Crystals that contain zinc: formation energy and mean nearest-neighbour distance

The table holds 16 crystals that contain zinc. It lists their formation energy and mean nearest-neighbour distance. GPAW was used to compute these with LDA. The column for mean atomic mass needs no calculation. It follows directly from the formula.

```
crystal	mean atomic mass (u)	formation energy (eV/atom)	mean nearest-neighbour distance (Å)
Zn4TeO7 (F-43m)	41.8	-1.5345	1.89
MgZnO2 (Cm)	30.4	-2.3178	1.94
ScZnGaC2 (P-4m2)	40.8	0.5409	2.18
Zn2HgSeS2 (P3m1)	79.1	-0.5941	2.36
Ca2Zn2SeS3 (P3m1)	48.3	-1.2925	2.39
ZnGeAs2 (I-42d)	72.0	-0.1327	2.41
Li6ZnCl8 (Fm-3m)	26.0	-1.8840	2.46
ZnHgPt2Si4 (P-3m1)	96.1	-0.1844	2.48
ZnCd3TeSe2S (Amm2)	90.0	-0.4947	2.52
ZnSnSe2 (R3m)	85.5	-0.3872	2.52
ZnCu2GeTe4 (I-42m)	96.9	-0.1459	2.52
ZnCdTeSe (P3m1)	96.1	-0.4146	2.55
ZnCd2Te2S (Imm2)	96.2	-0.4553	2.56
CaZn5 (P6/mmm)	61.2	-0.2518	2.61
BaZnSbF (P4/nmm)	85.9	-1.8823	2.65
MgZnCd2Te4 (I-4)	103.1	-0.4857	2.66
```

The mean nearest-neighbour distance ranges from 1.89 Å to 2.66 Å. The low end is Zn4TeO7. The high end is MgZnCd2Te4. Crystals with a higher mean atomic mass mostly have a larger mean nearest-neighbour distance as well. This is a tendency, not a strict rule. Compare ZnHgPt2Si4 with CaZn5. The mean atomic mass is higher for ZnHgPt2Si4, at 96.1 u against 61.2 u. The mean nearest-neighbour distance of ZnHgPt2Si4, 2.48 Å, is nevertheless smaller than that of CaZn5, 2.61 Å.